### Electron affinity, band gap and ionisation energy in a set of films that contain oxygen

The following table gives the electron affinity, band gap and ionisation energy for 12 films that contain oxygen. The values are results of HSE06@PBE calculations run in GPAW. The crystal structures had been relaxed with PBE beforehand.

| crystal | crystal structure | film | electron affinity (eV) | band gap (eV) | ionisation energy (eV) |
|---|---|---|---|---|---|
| CaHfO2F2(11-20) | R3m | 3.7 Å | 1.37 | 5.7 | 7.1 |
| ZrO2(001) | P2_1/c | 8.0 Å | 2.52 | 5.8 | 8.4 |
| LuTaO4(001) | P2/c | 7.9 Å | 2.63 | 5.0 | 7.6 |
| Bi2SO2(101) | I4/mmm | 7.4 Å | 2.71 | 2.8 | 5.6 |
| HfO2(001) | P2_1/c | 13.2 Å | 2.77 | 5.6 | 8.3 |
| SnPbO2(110) | Imma | 5.9 Å | 3.11 | 1.9 | 5.0 |
| Al2O3(001) | C2/m | 11.0 Å | 3.40 | 4.5 | 7.9 |
| HfSnO4(001) | P2/c | 10.6 Å | 3.41 | 3.9 | 7.3 |
| SiO2(100) | rutile | 14.8 Å | 3.41 | 6.5 | 9.9 |
| AlGaO3(100) | – | 12 Å, Al at the surface | 3.45 | 4.7 | 8.2 |
| AlAuO2(10-10) | P6_3/mmc | 5.1 Å | 4.02 | 1.3 | 5.3 |
| SnO2(0001) | P3_121 | 8.5 Å | 5.62 | 3.3 | 8.9 |

The crystals SiO2(100) and SnPbO2(110) mark the two ends of the range in ionisation energy, with 9.9 eV and 5.0 eV, respectively. Crystals with a higher ionisation energy tend to have a larger band gap as well, although the relation is not strict. Against this tendency, SnO2(0001) has a higher ionisation energy than CaHfO2F2(11-20) (8.9 eV and 7.1 eV) but a smaller band gap (3.3 eV and 5.7 eV).